Data brief on films with (110) faces: minimum direct gap and electron affinity

This brief covers 10 films with (110) faces. The minimum direct gap and electron affinity in the table come from my LDA calculations in CP2K 2026.2.

| crystal | crystal structure | film | minimum direct gap (eV) | electron affinity (eV) |
|---|---|---|---|---|
| ScAsO4(110) | I4_1/amd | 4.8 Å | 3.299 | 4.75 |
| SiC(110) | zinc blende | 4.6 Å, H-capped | 2.952 | 2.62 |
| MgZnO2(110) | P4/mmm | 6.4 Å | 2.682 | 3.54 |
| AlAgSe2(110) | I-42d | 8.4 Å | 1.812 | 4.08 |
| GaN(110) | zinc blende | 6.4 Å | 1.754 | 4.46 |
| ZnTe(110) | zinc blende | 17.1 Å | 1.692 | 3.50 |
| BP(110) | zinc blende | 19.2 Å | 1.358 | 5.35 |
| SiGe(110) | zinc blende | 7.9 Å, H-capped | 1.219 | 3.16 |
| Si(110) | diamond | 9.7 Å, H-capped | 1.003 | 3.66 |
| GaP(110) | zinc blende | 5.8 Å | 0.735 | 5.26 |

In this table, the minimum direct gap and the electron affinity show no clear relation. I find the largest minimum direct gap for ScAsO4(110) (3.299 eV) and the smallest for GaP(110) (0.735 eV).